**Point defects in crystals that contain germanium: substitution energy, maximum gap near the Fermi level and change in volume per atom**

Listed below are 16 point defects in crystals that contain germanium. For each, the substitution energy, maximum gap near the Fermi level and change in volume per atom were calculated with HSE06, using the unnamed plane-wave code.

| crystal | crystal structure | defect | substitution energy (eV) | max. gap near the Fermi level (eV) | change in volume (%) |
|---|---|---|---|---|---|
| MgGeN2 | Pna2_1 | Sn-doped, cell of 32 atoms | 1.319 | 3.84 | 2.225 |
| Sc2Ge2O7 | C2/m | B-doped, cell of 33 atoms | 1.112 | 3.34 | -3.062 |
| GeO2 | P3_121 | V-doped, cell of 27 atoms | -2.295 | 2.87 | 2.065 |
| GeSe2 | I-42d | Si-doped, cell of 48 atoms | -0.576 | 2.66 | -0.429 |
| ZnGeO3 | Pnma | P-doped, cell of 40 atoms | 6.716 | 1.69 | 4.537 |
| CuIrGeS4 | Imma | Si-doped, cell of 28 atoms | -0.944 | 1.60 | -1.143 |
| Ge3N4 | P6_3/m | Mn-doped, cell of 42 atoms | 1.812 | 1.54 | 0.134 |
| ZnGeAs2 | I-42d | Nb-doped, cell of 40 atoms | 0.829 | 1.16 | 0.720 |
| ZnAg2GeTe4 | I-4 | Si-doped, cell of 32 atoms | -0.088 | 1.03 | -0.533 |
| CdGeP2 | I-42d | V-doped, cell of 32 atoms | -0.211 | 0.96 | -0.071 |
| Zn2GeSnAs4 | I-4 | Si-doped, cell of 40 atoms | -0.015 | 0.94 | -1.652 |
| GeTe | R3m | Re-doped, cell of 54 atoms | 2.610 | 0.51 | -1.653 |
| CdGeAs2 | I-42d | Zn-doped, cell of 40 atoms | -0.208 | 0.48 | -1.019 |
| Ge | P4_32_12 | Zn-doped, cell of 48 atoms | 1.479 | 0.32 | 0.364 |
| CuAgHgGeTe4 | I-4 | Ga-doped, cell of 32 atoms | -0.522 | 0.31 | -0.121 |
| ZnGeSb2 | I-42d | Sn-doped, cell of 32 atoms | 0.817 | 0.29 | 0.000 |

No clear link between the change in volume per atom and the maximum gap near the Fermi level appears in these data. Sn-doped MgGeN2 has the largest maximum gap near the Fermi level, with 3.84 eV. Sn-doped ZnGeSb2 has the smallest, with 0.29 eV.

All defects are neutral. Their energies refer to atoms exchanged with the pure elements.